## Results for crystals of three elements: refractive index, effective hole mass, Young's modulus and effective electron mass

The table lists 6 crystals of three elements with their refractive index, effective hole mass, Young's modulus and effective electron mass. All values were calculated with PBE+D3(BJ) in the unnamed plane-wave code.

| crystal | structure | long-wavelength refractive index | hole mass (mₑ) | Young's modulus (GPa) | electron mass (mₑ) |
|---|---|---|---|---|---|
| Sc2H3Br3 | R32 | 2.5 | 0.516 | 90.60 | 0.85 |
| WMo3S8 | P-6m2 | 3.5 | 0.718 | 110.87 | 0.59 |
| CaCdBr4 | P2/m | 1.9 | 1.020 | 21.65 | 0.37 |
| Cd3Br2Cl4 | P-1 | 1.9 | 1.248 | 23.59 | 0.34 |
| CaMg3Cl8 | C2/m | 1.7 | 1.280 | 28.82 | 0.40 |
| Ca3MgCl8 | C2/m | 1.7 | 1.296 | 25.32 | 0.65 |

As a tendency, the effective electron mass is larger in crystals whose Young's modulus is higher. WMo3S8 and Sc2H3Br3 break the tendency. With 110.87 GPa, WMo3S8 has a higher Young's modulus than Sc2H3Br3, which has 90.60 GPa. Yet the effective electron mass of WMo3S8, 0.59 mₑ, is smaller than that of Sc2H3Br3, 0.85 mₑ.

The 3 crystals that contain calcium have a mean Young's modulus of 25.26 GPa. The others have a mean of 75.02 GPa. Of all crystals in the table, WMo3S8 has the highest Young's modulus and CaCdBr4 the lowest.